**Table of density of states near the Fermi level, density and volume per atom for crystals of space group C2/m**

For 16 crystals of space group C2/m, the density of states near the Fermi level, density and volume per atom were calculated with r2SCAN using VASP. The results are collected in the following table. Unlike the other columns, the mean atomic mass is derived from the formula alone and not from the calculations.

```json
[
  {"crystal": "ReW7", "DOS within 0.2 eV of the Fermi level (states/eV per atom)": 0.5, "density (g/cm³)": 19.319, "volume per atom (Å³)": 15.83, "mean atomic mass (u)": 184.1},
  {"crystal": "W7Mo", "DOS within 0.2 eV of the Fermi level (states/eV per atom)": 0.4, "density (g/cm³)": 18.268, "volume per atom (Å³)": 15.71, "mean atomic mass (u)": 172.9},
  {"crystal": "Hf4ZnPt", "DOS within 0.2 eV of the Fermi level (states/eV per atom)": 0.6, "density (g/cm³)": 13.981, "volume per atom (Å³)": 19.29, "mean atomic mass (u)": 162.4},
  {"crystal": "CdHg4Te3Se2", "DOS within 0.2 eV of the Fermi level (states/eV per atom)": 0.4, "density (g/cm³)": 9.028, "volume per atom (Å³)": 26.77, "mean atomic mass (u)": 145.6},
  {"crystal": "HfW3N4", "DOS within 0.2 eV of the Fermi level (states/eV per atom)": 0.4, "density (g/cm³)": 15.514, "volume per atom (Å³)": 10.52, "mean atomic mass (u)": 98.3},
  {"crystal": "AlCuIr", "DOS within 0.2 eV of the Fermi level (states/eV per atom)": 0.5, "density (g/cm³)": 11.853, "volume per atom (Å³)": 13.20, "mean atomic mass (u)": 94.2},
  {"crystal": "Ta4VC5", "DOS within 0.2 eV of the Fermi level (states/eV per atom)": 0.3, "density (g/cm³)": 12.818, "volume per atom (Å³)": 10.81, "mean atomic mass (u)": 83.5},
  {"crystal": "Zn4Te2SeS", "DOS within 0.2 eV of the Fermi level (states/eV per atom)": 0.2, "density (g/cm³)": 6.354, "volume per atom (Å³)": 20.51, "mean atomic mass (u)": 78.5},
  {"crystal": "Zr2Hf3C5", "DOS within 0.2 eV of the Fermi level (states/eV per atom)": 0.1, "density (g/cm³)": 10.179, "volume per atom (Å³)": 12.69, "mean atomic mass (u)": 77.8},
  {"crystal": "HfRu3N4", "DOS within 0.2 eV of the Fermi level (states/eV per atom)": 0.6, "density (g/cm³)": 10.824, "volume per atom (Å³)": 10.31, "mean atomic mass (u)": 67.2},
  {"crystal": "Zr2HfMoN4", "DOS within 0.2 eV of the Fermi level (states/eV per atom)": 0.2, "density (g/cm³)": 9.278, "volume per atom (Å³)": 11.47, "mean atomic mass (u)": 64.1},
  {"crystal": "Nb4V2C3", "DOS within 0.2 eV of the Fermi level (states/eV per atom)": 0.4, "density (g/cm³)": 7.173, "volume per atom (Å³)": 13.11, "mean atomic mass (u)": 56.6},
  {"crystal": "HfTi2MoC4", "DOS within 0.2 eV of the Fermi level (states/eV per atom)": 0.3, "density (g/cm³)": 8.092, "volume per atom (Å³)": 10.73, "mean atomic mass (u)": 52.3},
  {"crystal": "TiRuSb2O6", "DOS within 0.2 eV of the Fermi level (states/eV per atom)": 0.2, "density (g/cm³)": 6.321, "volume per atom (Å³)": 12.83, "mean atomic mass (u)": 48.8},
  {"crystal": "HfTi3N4", "DOS within 0.2 eV of the Fermi level (states/eV per atom)": 0.4, "density (g/cm³)": 7.778, "volume per atom (Å³)": 10.09, "mean atomic mass (u)": 47.3},
  {"crystal": "Ti5C2N3", "DOS within 0.2 eV of the Fermi level (states/eV per atom)": 0.3, "density (g/cm³)": 5.191, "volume per atom (Å³)": 9.77, "mean atomic mass (u)": 30.5}
]
```

The highest density in the table belongs to ReW7 (19.319 g/cm³), whereas the lowest density is found for Ti5C2N3 (5.191 g/cm³). As a rule, though not without exceptions, a higher density is accompanied by a higher mean atomic mass.

The trend does not hold for all pairs. The density of Ta4VC5 is higher than that of CdHg4Te3Se2 (12.818 g/cm³ against 9.028 g/cm³), but its mean atomic mass is lower (83.5 u against 145.6 u). The comparison between CdHg4Te3Se2 and Ta4VC5 shows that atomic mass alone does not determine density. The atoms of CdHg4Te3Se2 occupy more volume, at 26.77 Å³ per atom as opposed to 10.81 Å³, and this is why CdHg4Te3Se2 is the less dense crystal despite its heavier atoms. For the rest of the table the mean density is 9.144 g/cm³, whereas for the 3 crystals that contain tungsten it is 17.700 g/cm³. Calculations of this kind do not show whether all of these crystals can be made. Some of them exist only on paper.